Formation energy, density and volume per atom of crystals of space group P2/m

Calculations with MACE-MPA-0, performed in MACE, provide the formation energy, density and volume per atom of the 18 crystals of space group P2/m tabulated below. No calculation is involved in the mean atomic mass, which is fixed by the chemical formula.

| crystal | mean atomic mass (u) | formation energy (eV/atom) | density (g/cm³) | volume per atom (Å³) |
|---|---|---|---|---|
| InCuAu2Sn4 | 131 | -0.068 | 8.914 | 24.38 |
| WMo3 | 118 | 0.000 | 12.424 | 15.76 |
| MnCoSb4 | 100 | -0.105 | 7.827 | 21.25 |
| ZnNi2PdSb4 | 97 | -0.241 | 8.165 | 19.73 |
| SnPbP2 | 97 | 0.044 | 5.956 | 27.03 |
| Ni5Pd | 67 | 0.041 | 9.409 | 11.76 |
| Fe3Co2Ni7 | 58 | -0.068 | 8.602 | 11.20 |
| TiTaNi2Si4 | 57 | -0.437 | 7.004 | 13.59 |
| Al5Hg | 56 | 0.104 | 5.209 | 17.82 |
| BaSrSb4O12 | 50 | -2.093 | 5.300 | 15.74 |
| HfTiV2N4 | 48 | -1.378 | 8.269 | 9.65 |
| ScGa2InN4 | 44 | -0.400 | 6.720 | 10.97 |
| HfGe3O8 | 44 | -2.220 | 6.959 | 10.43 |
| TiRu3O8 | 40 | -1.612 | 6.047 | 10.96 |
| Si3Ge | 39 | 0.004 | 3.069 | 21.22 |
| ScGaCu2O4 | 38 | -1.958 | 5.146 | 12.33 |
| ZrTi2N3 | 38 | -1.704 | 5.997 | 10.57 |
| CaAl2C2 | 24 | 0.147 | 2.667 | 14.70 |

Crystals with a higher density tend to have a higher mean atomic mass as well, although the relation is not strict. Against this tendency, HfTiV2N4 has a higher density than SnPbP2 (8.269 g/cm³ and 5.956 g/cm³) but a lower mean atomic mass (48 u and 97 u). The comparison between SnPbP2 and HfTiV2N4 shows that atomic mass alone does not determine density. The atoms of SnPbP2 occupy more volume, at 27.03 Å³ per atom as opposed to 9.65 Å³, and this is why SnPbP2 is the less dense crystal despite its heavier atoms. A similar density does not imply a similar mean atomic mass. For SnPbP2 and TiRu3O8, the density is 5.956 g/cm³ and 6.047 g/cm³, respectively, while the mean atomic mass is 97 u and 40 u.